Films with (100) faces that contain chlorine and their mean nearest-neighbour distance and band gap

For 9 films with (100) faces that contain chlorine, we calculated the mean nearest-neighbour distance and band gap with PBEsol, running VASP 6.6.1. Here is what came out.

<table>
<tr><th>crystal</th><th>crystal structure</th><th>film</th><th>mean nearest-neighbour distance (Å)</th><th>band gap (eV)</th></tr>
<tr><td>Al2Ga2P3Cl3(100)</td><td>C2</td><td>20.5 Å</td><td>2.35</td><td>1.17</td></tr>
<tr><td>Al2Ga2P2NCl3(100)</td><td>–</td><td>10 Å, N at the surface</td><td>2.06</td><td>2.12</td></tr>
<tr><td>K3Na2Cl5(100)</td><td>Immm</td><td>8.3 Å</td><td>2.81</td><td>4.30</td></tr>
<tr><td>Na5Br2Cl3(100)</td><td>C2/m</td><td>13.6 Å</td><td>2.78</td><td>4.43</td></tr>
<tr><td>Al2Sn2BrN4Cl(100)</td><td>–</td><td>7 Å, Cl at the surface</td><td>1.99</td><td>0.00</td></tr>
<tr><td>Cu2AgCl3(100)</td><td>I-4m2</td><td>3.8 Å</td><td>2.25</td><td>1.16</td></tr>
<tr><td>Na2MgCl4(100)</td><td>Pbam</td><td>17.2 Å</td><td>2.55</td><td>3.97</td></tr>
<tr><td>K2MgCl4(100)</td><td>I4/mmm</td><td>7.4 Å</td><td>2.63</td><td>4.23</td></tr>
<tr><td>PbClF(100)</td><td>P4/nmm</td><td>6.1 Å</td><td>2.58</td><td>3.28</td></tr>
</table>

K3Na2Cl5(100) comes out on top for mean nearest-neighbour distance with 2.81 Å, while Al2Sn2BrN4Cl(100) sits at the bottom with 1.99 Å. On the whole, the band gap follows the mean nearest-neighbour distance upward, although some crystals may not fit the trend. Compare Al2Ga2P3Cl3(100) with Al2Ga2P2NCl3(100). The mean nearest-neighbour distance is larger for Al2Ga2P3Cl3(100) (2.35 Å against 2.06 Å), but the band gap of Al2Ga2P3Cl3(100) is smaller (1.17 eV against 2.12 eV).